## Crystals of space group R3m: effective hole mass, formation energy and band gap

The effective hole mass, formation energy and band gap of 13 crystals of space group R3m were calculated with PBEsol, using VASP 6.6.1, and are given in the table.

```
crystal      hole mass (mₑ)  formation energy (eV/atom)  band gap (eV)
Cd3PbS4                0.90                       -0.52           1.28
Cs2SnBr3Cl3            1.07                       -1.50           1.76
Zn3Cd2Te5              0.19                       -0.37           0.76
VInC2                  0.80                        0.67           0.61
Cs4SnTe3S              1.69                       -0.85           1.37
Al4InP5                0.36                       -0.48           1.00
Sn2AsP                 0.39                        0.06           0.38
Cd3PbTe4               0.54                       -0.29           0.91
Sc2B3N5                0.76                       -0.86           1.68
Si2GeN4                0.86                       -0.83           2.52
Li2Sc2Te3Se            1.06                       -0.99           1.02
Zn3HgPbS5              0.60                       -0.53           0.58
ZnSiCS                 0.48                       -0.19           0.82
```

The largest effective hole mass belongs to Cs4SnTe3S (1.69 mₑ), the smallest effective hole mass to Zn3Cd2Te5 (0.19 mₑ). A larger effective hole mass generally goes with a lower formation energy here, though not in every case. One exception: the effective hole mass of VInC2 is larger than that of Al4InP5, 0.80 mₑ against 0.36 mₑ, yet its formation energy, 0.67 eV/atom, is higher than -0.48 eV/atom. With PBEsol, calculated band gaps usually fall below measured values.